Here 15 films with (100) faces are set side by side by their mean nearest-neighbour distance and density of states near the Fermi level. Every value was computed with PBE using GPAW.

```
crystal,crystal structure,film,mean nearest-neighbour distance (Å),DOS within 0.2 eV of the Fermi level (states/eV per atom)
Nb2GeSe(100),Imm2,6.9 Å,2.57,0.877
Rh2SiGe(100),Pmn2_1,4.8 Å,2.40,0.783
ZrTe(100),Pnma,14.8 Å,2.91,0.779
GaSn(100),I-4m2,8.3 Å,2.83,0.691
MnP(100),–,"8 Å, P at the surface",2.29,0.684
MoSiGe(100),I4mm,8.2 Å,2.60,0.664
Li2Mg(100),Cmcm,7.3 Å,2.82,0.657
TiTaSi2(100),Cmmm,10.7 Å,2.58,0.657
Ta7Nb2B6(100),–,"9 Å, Nb at the surface",2.17,0.565
WMoSi4(100),–,"8 Å, Si at the surface",2.55,0.555
Ga3Co(100),P4_2/mnm,9.4 Å,2.38,0.553
Pt2SiGe(100),Pmn2_1,3.7 Å,2.47,0.500
Ni2SiGe(100),Pmn2_1,8.5 Å,2.30,0.485
Li5Mg6Al9(100),–,"10 Å, Mg at the surface",2.80,0.417
Mg3Zn5In2(100),–,"8 Å, In at the surface",2.77,0.341
```

Mg3Zn5In2(100) has the lowest density of states near the Fermi level in the table (0.341 states/eV per atom), and Nb2GeSe(100) the highest (0.877 states/eV per atom). Knowing the density of states near the Fermi level of a crystal here says little about its mean nearest-neighbour distance, as the two do not follow each other in any clear way.